# Calculated volume per atom and density of states near the Fermi level for crystals that contain nitrogen

The table below lists the volume per atom and density of states near the Fermi level of 7 crystals that contain nitrogen, all calculated with PBEsol in VASP 6.6.1.

```
crystal    structure  volume per atom (Å³)  DOS within 0.2 eV of the Fermi level (states/eV per atom)
HfNb3N4         Pmm2                10.634                                                      0.354
Ta2NbN3          P-6                11.248                                                      0.105
Zr2Ti2VN5        R3m                10.130                                                      0.471
TiVMoN3         Imm2                 9.235                                                      0.630
CrMo2CN2        Imm2                 9.553                                                      0.551
Sc2CrN2O2      P-6m2                10.895                                                      0.158
ZrHfV2N4      P4/mmm                10.278                                                      0.719
```

Looking at the volume per atom, the extremes are Ta2NbN3 at 11.248 Å³ and TiVMoN3 at 9.235 Å³. Crystals with a larger volume per atom tend to have a lower density of states near the Fermi level, though the trend is not strict. One pair that goes against the trend is ZrHfV2N4 and CrMo2CN2. The volume per atom is 10.278 Å³ for ZrHfV2N4 and 9.553 Å³ for CrMo2CN2, while the density of states near the Fermi level is 0.719 states/eV per atom and 0.551 states/eV per atom, so the density of states near the Fermi level of ZrHfV2N4 is higher despite its larger volume per atom. Taking only the 3 crystals that contain vanadium, the average volume per atom is 9.881 Å³, compared with 10.582 Å³ for those that do not.